The following table gathers 6 films that contain nickel, together with their work function, density of states near the Fermi level and mean nearest-neighbour distance as calculated at the PBE level in GPAW.

```
crystal	crystal structure	film	work function (eV)	DOS within 0.2 eV of the Fermi level (states/eV per atom)	mean nearest-neighbour distance (Å)
NbNiSi(101)	P4_2/mmc	9.9 Å	3.4	0.970	2.36
NbAl2Ni(100)	I-4m2	7.6 Å	4.0	0.907	2.53
MnInNi2(110)	Heusler	4.3 Å	4.3	0.700	2.51
NiPdTe4(010)	C2/m	8.0 Å	4.7	0.637	2.56
Co2NiSi6(100)	Immm	7.6 Å	5.0	0.541	2.33
NiPdSiGe(100)	Pmn2_1	3.4 Å	4.7	0.478	2.27
```

Crystals with a larger work function tend to have a lower density of states near the Fermi level. Not every pair follows the trend. Compare Co2NiSi6(100) and NiPdSiGe(100): the work function is 5.0 eV for Co2NiSi6(100) and 4.7 eV for NiPdSiGe(100), while the density of states near the Fermi level is 0.541 states/eV per atom and 0.478 states/eV per atom, so here the density of states near the Fermi level is higher for the crystal whose work function is larger. The density of states near the Fermi level is highest for NbNiSi(101), at 0.970 states/eV per atom, and lowest for NiPdSiGe(100), at 0.478 states/eV per atom.